The table below lists the density of states near the Fermi level and substitution energy of 11 point defects in crystals that contain sulfur. I calculated all values with r2SCAN in the unnamed code.

| crystal | crystal structure | defect | DOS within 0.4 eV of the Fermi level (states/eV per atom) | substitution energy (eV) |
|---|---|---|---|---|
| NbS | NiAs type | Te-doped, cell of 36 atoms | 0.609 | 2.42 |
| CuPtAsS2 | Cmc2_1 | Sb-doped, cell of 30 atoms | 0.211 | 2.21 |
| PaSO | half-Heusler | As-doped, cell of 24 atoms | 1.400 | 2.09 |
| Co2CuS4 | spinel | Bi-doped, cell of 28 atoms | 0.301 | 1.84 |
| ReMoTe2S2 | Imm2 | In-doped, cell of 24 atoms | 0.379 | 1.65 |
| TaSn2Se3S3 | – | As-doped, sheet, cell of 27 atoms | 0.163 | 1.63 |
| LaZnSbS | P4/nmm | Sr-doped, cell of 32 atoms | 0.189 | 1.44 |
| Zr2S | CdI2 type | Se-doped, cell of 27 atoms | 0.426 | 1.02 |
| TiS | WC type | P-doped, cell of 54 atoms | 0.330 | 0.98 |
| Cu2GeS3 | Imm2 | Bi-doped, cell of 30 atoms | 0.298 | 0.64 |
| HfTaNb2S8 | – | Se-doped, sheet, cell of 36 atoms | 0.369 | 0.37 |

As-doped PaSO has the highest density of states near the Fermi level here (1.400 states/eV per atom), while As-doped TaSn2Se3S3 sits at the other end with 0.163 states/eV per atom. Here the substitution energy and the density of states near the Fermi level appear to go their own ways. The defects carry no charge, and their energies refer to atoms exchanged with the pure elements.